The following table holds calculated effective hole mass and minimum direct gap for 16 crystals that contain silicon. The calculations used PBE and were run in Quantum ESPRESSO 7.5.

```
crystal,structure,hole mass (mₑ),minimum direct gap (eV)
Si3CO8,P3,1.79,5.71
Si3CO8,C2,2.26,5.85
Si3N4,P31c,1.42,4.74
Cs2Li2SiO4,P-1,4.14,3.94
TiSi4C5,I-4m2,0.63,1.05
Y3SiBrN4,P-43m,1.30,2.16
ZrSi2C3,P6_3mc,0.31,0.67
La3Si2N3O4,Immm,0.95,1.49
ZrHf2SiO8,Cmm2,2.29,2.65
HfZn2SiO6,R3,1.32,3.40
ZrHf2SiS8,Cm,1.43,1.19
Y3Si6N11,P4bm,1.60,3.10
SiC,Imm2,0.41,1.14
LaTaSi2O8,I-4,1.27,3.20
Ge2SiN4,P2_1/m,1.40,2.72
WSi2PbO8,Pm,0.82,0.71
```

On the whole, a larger minimum direct gap goes with a larger effective hole mass. The tendency does not hold for Si3N4 and ZrHf2SiO8. Although Si3N4 has a larger minimum direct gap (4.74 eV, compared with 2.65 eV), its effective hole mass is smaller: 1.42 mₑ against 2.29 mₑ. The comparison of LaTaSi2O8 with ZrHf2SiS8 gives one more exception. The minimum direct gap is larger for LaTaSi2O8 (3.20 eV) than for ZrHf2SiS8 (1.19 eV), whereas LaTaSi2O8's effective hole mass of 1.27 mₑ is smaller than the 1.43 mₑ found for ZrHf2SiS8. The largest effective hole mass in the table belongs to Cs2Li2SiO4, the smallest effective hole mass to ZrSi2C3.